Computed distance to the site's neighbours and change in volume per atom across point defects in crystals that contain carbon

Using UPET 0.3.1 with PET-OMAD-S, we obtained the distance to the site's neighbours and change in volume per atom of 13 point defects in crystals that contain carbon, listed below.

```
crystal    crystal structure                                                                defect  mean distance to neighbours (Å)  change in volume (%)
AlW3C2              P6_3/mmc                                                              16.7% Cr                            1.934                -2.665
SiC                      R3m                                                              14.3% Al                            1.991                 2.319
Si2GeSnC2                 Cm                                                               12.5% B                            2.067                 1.155
TaNbC                   P2/m                                             O-doped, cell of 24 atoms                            2.205                -0.557
SiGe2C                    Cm                                                                25% Ga                            2.209                -1.639
Ti3NbC4                 Pmmm                                                                 25% B                            2.214                 3.123
TiTaNb2C4               P2/m                                                                25% Hf                            2.241                 1.329
ZrC                rock salt                                                              12.5% Ta                            2.267                -2.169
HfTa2C3               I4/mmm                                                                20% Zr                            2.269                 0.232
Hf2Ti2WC5                R3m                                                                 20% B                            2.321                 2.558
WMoC2                  P-3m1                                             S-doped, cell of 36 atoms                            2.334                 2.031
Si9C                   I-4m2                                            Mg-doped, cell of 50 atoms                            2.456                 0.341
TiNbAlC                P-6m2  In-doped, +0.5% biaxial strain in the (0001) plane, cell of 32 atoms                            2.983                 0.488
```

The change in volume per atom ranges from -2.665 % for AlW3C2 with 16.7% Cr to 3.123 % for Ti3NbC4 with 25% B. The change in volume per atom does not follow the distance to the site's neighbours in any obvious way here.